Table: maximum atomic spin moments for crystals of space group P-6m2

We calculate maximum atomic spin moments for 17 crystals of space group P-6m2 with r2SCAN, using VASP, and list them below. The geometries are those relaxed beforehand with PBEsol. The formula alone fixes the mean atomic mass, so no calculation enters that column.

| crystal | mean atomic mass (u) | max. spin moment of an atom (μB) |
|---|---|---|
| TaNbCo4 | 84.9 | 1.38 |
| Al2Co3Ni3 | 50.9 | 1.55 |
| Ce2BeAs2Te | 94.4 | 0.99 |
| YFeNi3Pt | 86.0 | 3.02 |
| NbCrN2 | 43.2 | 1.66 |
| MnMo3P4 | 58.3 | 1.77 |
| Fe2CoPt | 91.4 | 2.94 |
| YGaRu3Bi | 111.8 | 0.62 |
| Co5Ni2SiGe3 | 59.8 | 1.29 |
| V3Te2Se | 81.2 | 2.50 |
| Co6WMo | 79.2 | 0.68 |
| Mn3In | 69.9 | 3.41 |
| Co3Rh | 69.9 | 1.89 |
| YFeNi3Cu | 64.1 | 2.86 |
| Fe6SnBi | 82.8 | 2.69 |
| Fe2SbTe | 90.3 | 1.93 |
| Mn2AlAs3 | 60.3 | 3.50 |

At the top in maximum atomic spin moment stands Mn2AlAs3 with 3.50 μB, at the bottom YGaRu3Bi with 0.62 μB. Knowing the mean atomic mass of a crystal here says little about its maximum atomic spin moment. Splitting the table gives a mean maximum atomic spin moment of 2.89 μB for the 3 crystals that contain manganese and 1.86 μB for the rest. The crystals TaNbCo4 and YFeNi3Pt have nearly the same mean atomic mass, 84.9 u and 86.0 u, but clearly different maximum atomic spin moments, 1.38 μB and 3.02 μB. Not every crystal here is known to be makeable. Calculations of this kind cannot settle that, and some of the structures exist only on paper.